Debye temperature, Grüneisen parameter and Young's modulus calculated for crystals that contain strontium

For 13 crystals that contain strontium, we calculated the Debye temperature, Grüneisen parameter and Young's modulus with PET-OMAD-S, using UPET. The results are collected in the table below.

```
crystal    structure  elastic Debye temperature (K)  Grüneisen parameter at 300 K  Young's modulus (GPa)
SrPb            Cmcm                          152.6                         1.529                     40
SrCa          P4/mmm                          167.0                         1.132                     19
SrLi       CsCl type                          187.4                         0.970                     19
SrCa3     Cu3Au type                          188.3                         1.140                     20
SrPb3Se4       Pm-3m                          190.8                         2.093                     59
SrCd2Si2      I4/mmm                          261.8                         2.263                     71
SrZnAsF       P4/nmm                          297.4                         1.645                     79
SrCa3Se4       Pm-3m                          305.0                         1.588                     77
SrCaW2O8         I-4                          311.0                         1.183                     83
SrCa2BiN      P4/mmm                          328.3                         1.565                    105
SrH2        fluorite                          353.1                         1.107                     56
SrAlGeH         P3m1                          371.4                         1.466                     90
Sr2FeH6        Fm-3m                          415.7                         0.902                     77
```

- The Young's modulus and the Debye temperature broadly rise together: a higher Young's modulus usually goes with a higher Debye temperature.
- An example that departs from the trend is SrZnAsF. Its Young's modulus of 79 GPa lies above the 56 GPa of SrH2, yet its Debye temperature is lower: 297.4 K against 353.1 K.
- The tendency likewise fails for SrCa2BiN and Sr2FeH6. At 105 GPa, the Young's modulus of SrCa2BiN is higher than the 77 GPa of Sr2FeH6, while its Debye temperature, at 328.3 K, is lower than that of Sr2FeH6 (415.7 K).
- Of all entries, Sr2FeH6 shows the highest Debye temperature and SrPb the lowest, at 415.7 K and 152.6 K respectively.